We calculated the outward shift of the neighbours, maximum shift of a host atom, density of states near the Fermi level and defect formation energy of 8 point defects in crystals that contain carbon with PBE, using the unnamed code, and the results are collected in the table.

| crystal | crystal structure | defect | mean outward shift of neighbours (Å) | max. shift of a host atom (Å) | DOS within 0.4 eV of the Fermi level (states/eV per atom) | defect formation energy (eV) |
|---|---|---|---|---|---|---|
| Hf2CN | C2/m | Hf vacancy (site 1 of 3), cell of 23 atoms | 0.099 | 0.166 | 0.3 | 5.95 |
| TaSi5C6 | P3m1 | Si vacancy (site 2 of 5), cell of 47 atoms | 0.215 | 0.232 | 0.2 | 5.38 |
| HfTaNb2C3 | R3m | Hf vacancy, cell of 27 atoms | 0.013 | 0.114 | 0.4 | 3.83 |
| Zr4WC5 | R-3m | C vacancy (site 2 of 3), cell of 29 atoms | 0.095 | 0.095 | 0.3 | 1.02 |
| HfTaC2 | R-3m | Ta-on-Hf antisite, cell of 28 atoms | -0.033 | 0.034 | 0.3 | 0.81 |
| Si2GeC | Pmc2_1 | Ge-on-Si antisite (site 1 of 2), cell of 32 atoms | 0.074 | 0.079 | 0.1 | 0.67 |
| Ti2Ta2NbC5 | Cm | Ti-on-Ta antisite (site 1 of 2), cell of 30 atoms | -0.014 | 0.019 | 0.3 | -0.49 |
| HfTa3C4 | R-3m | Hf-on-Ta antisite, +3% biaxial strain in the (111) plane, cell of 32 atoms | 0.029 | 0.030 | 0.3 | -0.95 |

As a rule, though not a strict one, the crystals with a larger maximum shift of a host atom are also those with a higher defect formation energy. The Si vacancy in TaSi5C6 does not fit this tendency: its maximum shift of a host atom is larger than that of the Hf vacancy in Hf2CN (0.232 Å against 0.166 Å), yet its defect formation energy is lower (5.38 eV against 5.95 eV). Of all the crystals listed, the Hf vacancy in Hf2CN has the highest defect formation energy (5.95 eV) and the Hf-on-Ta antisite in HfTa3C4 the lowest (-0.95 eV).

Here the defects are neutral, and the energies refer to exchange of atoms with the pure elements.